We calculated the band gaps of 12 crystals with the cubic perovskite structure. The method was r2SCAN, and the runs were done in GPAW. All structures had already been relaxed with PBEsol. The values here were calculated on those structures. The mean atomic mass is given by the composition. The calculations do not produce it.

\begin{tabular}{lrr}
\hline
crystal & mean atomic mass (u) & band gap (eV) \\
\hline
AgWO3 & 67.94 & 0.0 \\
AgMoO3 & 50.36 & 0.0 \\
KCrF3 & 29.62 & 0.0 \\
CsPbI3 & 144.16 & 1.5 \\
HfGeO3 & 59.82 & 1.8 \\
GeSnO3 & 47.87 & 2.1 \\
KCdCl3 & 51.57 & 2.6 \\
HfPbO3 & 86.74 & 2.9 \\
RbCdF3 & 50.97 & 3.9 \\
LaAlO3 & 42.78 & 4.0 \\
CsCdF3 & 60.46 & 4.1 \\
KZnF3 & 32.29 & 4.5 \\
\hline
\end{tabular}

The mean atomic mass and the band gap do not track each other here. Knowing one tells you little about the other.